# Computed elastic constant C33, elastic constant C44 and bulk modulus for crystals of three elements

The table lists the elastic constant C33, elastic constant C44 and bulk modulus of 13 crystals of three elements, which we calculate with SevenNet-l3i5 in SevenNet. Unlike the other columns, the mean atomic mass comes directly from the formula rather than from the calculations.

\begin{tabular}{lrrrr}
\hline
crystal & C33 (GPa) & C44 (GPa) & bulk modulus (GPa) & mean atomic mass (u) \\
\hline
ZrHfN2 (P-6m2) & 513.4 & 118.57 & 268.3 & 74.43 \\
Hf2TaC3 (P-3m1) & 472.8 & 185.34 & 265.8 & 95.66 \\
CrMoC (P3m1) & 380.4 & 74.87 & 271.9 & 53.32 \\
ScAlO3 (R-3) & 306.3 & 94.70 & 192.0 & 23.99 \\
LuCo4P2 (P4\_2/mnm) & 286.7 & 88.39 & 192.7 & 67.52 \\
Fe6SiSn (R-3m) & 259.6 & 35.60 & 158.2 & 60.23 \\
Mg5Zn2O7 (I4/mmm) & 248.0 & 101.27 & 151.1 & 26.02 \\
Hf7NbC4 (R3m) & 216.9 & 48.14 & 137.2 & 115.87 \\
ZrMoS8 (P422) & 116.8 & 24.97 & 51.4 & 44.37 \\
GePb2S3 (P-3m1) & 82.1 & 44.58 & 58.0 & 97.20 \\
Ag2ClF (P4/mmm) & 75.7 & 1.52 & 45.8 & 67.55 \\
Ge3Sn4Pb (P3m1) & 70.1 & 9.08 & 46.5 & 112.49 \\
BaHgS2 (R-3m) & 54.6 & 1.71 & 24.1 & 100.51 \\
\hline
\end{tabular}

In most cases, the crystal with the higher elastic constant C33 also has the higher bulk modulus. ZrHfN2 departs from this trend: its elastic constant C33 is higher than that of CrMoC (513.4 GPa against 380.4 GPa), yet its bulk modulus is lower (268.3 GPa against 271.9 GPa). The elastic constant C33 ranges from 54.6 GPa for BaHgS2 to 513.4 GPa for ZrHfN2.